The table lists the change in volume per atom and density of states near the Fermi level of 18 cadmium-doped crystals. All values were calculated with r2SCAN in VASP 6.6.1.

| crystal | crystal structure | defect | change in volume (%) | DOS within 0.4 eV of the Fermi level (states/eV per atom) |
|---|---|---|---|---|
| GaInTe2 | R-3m | Cd-doped, cell of 28 atoms | -0.611 | 0.39 |
| In2Ag3Sn | P4/mmm | Cd-doped, cell of 24 atoms | -0.598 | 0.32 |
| Cu3Sn | P6_3/mmc | Cd-doped, cell of 24 atoms | -0.526 | 0.27 |
| Li5Tl2 | R-3m | Cd-doped, cell of 28 atoms | -0.243 | 0.33 |
| Cu2AgSn | P-6m2 | Cd-doped, cell of 32 atoms | 0.022 | 0.38 |
| NaSn5 | P-42_1m | Cd-doped, cell of 24 atoms | 0.354 | 0.25 |
| AgAu3 | Cu3Au type | Cd-doped, cell of 32 atoms | 0.439 | 0.28 |
| MgCuSn | half-Heusler | Cd-doped, cell of 24 atoms | 0.563 | 0.31 |
| Ag2O | CdI2 type | Cd-doped, cell of 27 atoms | 0.700 | 0.49 |
| LaScAl4 | Pmma | Cd-doped, cell of 24 atoms | 1.141 | 0.55 |
| ScAl2 | cubic Laves | Cd-doped, cell of 24 atoms | 1.217 | 0.54 |
| Al5Mo | P6_322 | Cd-doped, cell of 36 atoms | 1.278 | 0.22 |
| SrAl2GaAs | P3m1 | Cd-doped, cell of 30 atoms | 1.351 | 0.23 |
| Na3In2Ag | Fd-3m | Cd-doped, cell of 24 atoms | 1.681 | 0.33 |
| AlRh3 | P6_3/mmc | Cd-doped, cell of 24 atoms | 1.692 | 0.88 |
| TiAl6W | C2/m | Cd-doped, cell of 24 atoms | 1.764 | 0.26 |
| CuAg | R-3m | Cd-doped, cell of 32 atoms | 1.800 | 0.29 |
| Cu3AsS4 | P-43m | Cd-doped, cell of 32 atoms | 3.146 | 0.29 |

The density of states near the Fermi level ranges from 0.22 states/eV per atom for Cd-doped Al5Mo to 0.88 states/eV per atom for Cd-doped AlRh3. The density of states near the Fermi level varies without a clear dependence on the change in volume per atom.